## Calculated lattice parameter c, volume per atom and lattice parameter b for crystals of space group P2/m

This entry records lattice parameter c, volume per atom and lattice parameter b of 11 crystals of space group P2/m. The values were calculated with optB88-vdW, using VASP 6.6.1.

\begin{tabular}{lrrr}
\hline
crystal & c (Å) & volume per atom (Å³) & b (Å) \\
\hline
LuYF6 & 6.7389 & 14.088 & 3.89 \\
LaLuF6 & 6.9587 & 15.594 & 4.01 \\
GeSnS4 & 6.2397 & 21.830 & 3.59 \\
Fe2NiPt & 4.5198 & 12.716 & 2.66 \\
NiPtMo2 & 4.7491 & 14.597 & 2.84 \\
AlNiCu2 & 4.3649 & 12.135 & 2.73 \\
Si3Ge & 6.7878 & 21.279 & 3.92 \\
GeSnSe2S2 & 6.3943 & 23.691 & 3.69 \\
GeSnSe4 & 6.5762 & 25.029 & 3.79 \\
SrZn2N2 & 5.6253 & 15.055 & 3.43 \\
NiPtRu2 & 4.6597 & 13.672 & 2.69 \\
\hline
\end{tabular}

Where the lattice parameter c was larger, the volume per atom was mostly larger too. LuYF6 and GeSnS4 did not fit the tendency. LuYF6 had the larger lattice parameter c, 6.7389 Å against 6.2397 Å, and still the smaller volume per atom, 14.088 Å³ against 21.830 Å³. Of the crystals listed, 4 contain germanium. Their mean volume per atom was 22.957 Å³, that of the others 13.980 Å³.